### A table of effective hole mass, in-plane Young's modulus, minimum direct gap and effective electron mass for single layers

We calculated the effective hole mass, in-plane Young's modulus, minimum direct gap and effective electron mass of 7 single layers with optB88-vdW in CP2K, and the results are listed below.

```
crystal  hole mass (mₑ)  in-plane Young's modulus (N/m)  minimum direct gap (eV)  electron mass (mₑ)
HfO2              1.607                          163.90                      5.3                 1.6
PtO2              2.694                          131.47                      2.1                 1.5
PbCl2             1.987                           15.71                      3.6                 0.4
SnO2              3.797                          109.64                      2.8                 0.3
PbI2              1.274                           14.19                      3.0                 0.3
Sb2S3             0.869                           70.32                      1.1                 0.2
PbSe              0.147                           19.55                      2.1                 0.1
```

As a rule of thumb, the effective electron mass tends to be larger where the minimum direct gap is larger. There are exceptions. PbI2 goes against this: its minimum direct gap is larger than that of PtO2 (3.0 eV against 2.1 eV), yet its effective electron mass is smaller (0.3 mₑ against 1.5 mₑ). The minimum direct gap ranges from 1.1 eV for Sb2S3 up to 5.3 eV for HfO2.